## Computed substitution energy and change in volume per atom across point defects in crystals that contain zirconium

We report here the substitution energy and change in volume per atom of 10 point defects in crystals that contain zirconium. Each value comes from an r2SCAN calculation run in VASP.

\begin{tabular}{lrrrr}
\hline
crystal & crystal structure & defect & substitution energy (eV) & change in volume (\%) \\
\hline
ZrV2 & cubic Laves & Mo-doped, cell of 24 atoms & -0.28 & -1.75 \\
Zr4Ni2N & Fd-3m & Ti-doped, cell of 28 atoms & 0.00 & -1.47 \\
ZrAlNi & P-62m & Sc-doped, cell of 27 atoms & 0.00 & -0.11 \\
Zr3Sn & Pm-3n & Ge-doped, cell of 32 atoms & 0.10 & -1.01 \\
Zr2Rh & I4/mcm & Ni-doped, cell of 24 atoms & 0.80 & -1.11 \\
Zr2HfTiN2 & Amm2 & S-doped, cell of 24 atoms & 1.20 & 3.64 \\
ZrSiC2 & R3m & Ga-doped, cell of 28 atoms & 1.54 & 1.24 \\
ZrHfN2 & R-3m & Mo-doped, cell of 28 atoms & 3.11 & -1.03 \\
NaLaZr2O6 & Imm2 & Br-doped, cell of 30 atoms & 5.08 & 3.61 \\
Ba2ZrSnO6 & P4/mmm & Bi-doped, cell of 40 atoms & 9.03 & 1.74 \\
\hline
\end{tabular}

At the upper end of the change in volume per atom column stands S-doped Zr2HfTiN2 with 3.64 %. At the lower end stands Mo-doped ZrV2 with −1.75 %. The change in volume per atom and the substitution energy tend to rise together: a larger change in volume per atom usually comes with a higher substitution energy.

An exception is found in Sc-doped ZrAlNi and Ni-doped Zr2Rh. The change in volume per atom is −0.11 % for Sc-doped ZrAlNi and −1.11 % for Ni-doped Zr2Rh, so Sc-doped ZrAlNi has the larger change in volume per atom, while its substitution energy, 0.00 eV, is lower than that of Ni-doped Zr2Rh, 0.80 eV. The change in volume per atom is almost equal for S-doped Zr2HfTiN2 (3.64 %) and Br-doped NaLaZr2O6 (3.61 %), whereas the substitution energy is 1.20 eV for the former and 5.08 eV for the latter.

The defect energies are for neutral defects, with atoms exchanged with the pure elements.